For 15 crystals that contain phosphorus, we calculated the formation energy, band gap on the k-point mesh and net spin moment per atom using PBE+U as implemented in VASP, and the results are collected here. Zero stands for any gap under 0.1 eV. We list the mean atomic mass for reference. It follows from the formula.

```
crystal,structure,mean atomic mass (u),formation energy (eV/atom),gap on the k-point mesh (eV),net moment per atom (μB)
Eu14Ga3As9P3,R3,107.0,-1.035,0.0,3.347
Gd3InP3,Pnma,97.1,-1.064,0.0,3.117
Eu2Pd3P5,Ibam,77.8,-0.698,0.0,1.399
Sr3Eu2Sn2P6,Pbam,76.2,-0.873,0.1,1.076
Cr2CdP2O10,Fddd,29.2,-2.277,0.0,0.267
Co3P2O8,P2_1/c,28.2,-2.177,3.0,0.231
CrSb6P2O16,C2,44.0,-2.035,0.0,0.080
Mg2VP2O9,I4cm,21.8,-2.893,3.1,0.071
TlFePO4,C2/c,50.7,-2.132,3.6,0.000
KMnPO4,P-1,27.0,-2.605,3.3,0.000
NaVPO4,C2/c,24.1,-2.528,2.5,0.000
RbCoP3O9,P-6c2,27.2,-2.513,3.4,0.000
LiCoP2O7,P1,21.8,-2.371,1.2,0.000
MnCoP2O7,C2,26.2,-2.423,3.2,0.000
BaFe2P2O8,P-1,33.8,-2.650,4.1,0.000
```

The net spin moment per atom and the band gap on the k-point mesh broadly move in opposite directions: where the net spin moment per atom is larger, the band gap on the k-point mesh is mostly smaller. Sr3Eu2Sn2P6 and CrSb6P2O16 go against this trend: Sr3Eu2Sn2P6 has the larger net spin moment per atom of the two (1.076 μB against 0.080 μB), yet its band gap on the k-point mesh is larger (0.1 eV against 0.0 eV). For the 11 crystals that contain oxygen, the net spin moment per atom averages 0.059 μB. The other crystals average 2.235 μB.